## Computed electron affinity and minimum direct gap for a set of films that contain tin

For 14 films that contain tin, the table gives the electron affinity and minimum direct gap as calculated with PBE0@PBE. The calculations were run in GPAW 26.7.0. Before these calculations, the structures had been relaxed with a different method, PBE.

| crystal | crystal structure | film | electron affinity (eV) | minimum direct gap (eV) |
|---|---|---|---|---|
| SnF2(001) | P4_12_12 | 19.3 Å | 1.998 | 5.51 |
| CsKSnCl6(110) | F-43m | 3.7 Å | 3.391 | 5.15 |
| ZnSnO3(0001) | R-3 | 9.5 Å | 4.293 | 4.41 |
| HfSnO4(110) | I4_1/amd | 9.6 Å | 4.543 | 4.35 |
| GeSnO4(100) | Cmmm | 6.5 Å | 6.667 | 3.25 |
| HfSnS4(110) | I4_1/a | 4.4 Å | 4.047 | 2.96 |
| SnPb2SeS2(010) | Cm | 4.3 Å | 2.737 | 2.88 |
| Li2SnN2(10-11) | P-3m1 | 5.1 Å | 2.274 | 2.74 |
| SnPbSe2(100) | P4/nmm | 4.3 Å | 2.985 | 2.66 |
| SnS2(001) | Fd-3m | 10.6 Å | 4.541 | 2.48 |
| SiSnC2(11-20) | P6_3mc | 6.7 Å | 3.888 | 2.08 |
| Cs2SnI6(111) | Fm-3m | 20.9 Å | 4.952 | 1.83 |
| Ge2SnN4(010) | P2_1/m | 4.8 Å | 5.684 | 1.41 |
| K2Sn2SbAs(11-20) | P3m1 | 6.5 Å | 2.469 | 1.41 |

In this table, the electron affinity and the minimum direct gap show no clear relation to each other. At 6.667 eV, the electron affinity of GeSnO4(100) is the largest in this set, while SnF2(001) has the smallest electron affinity, 1.998 eV. A similar electron affinity does not mean a similar minimum direct gap here. The electron affinity is 4.543 eV for HfSnO4(110) and 4.541 eV for SnS2(001), while the minimum direct gap is 4.35 eV and 2.48 eV.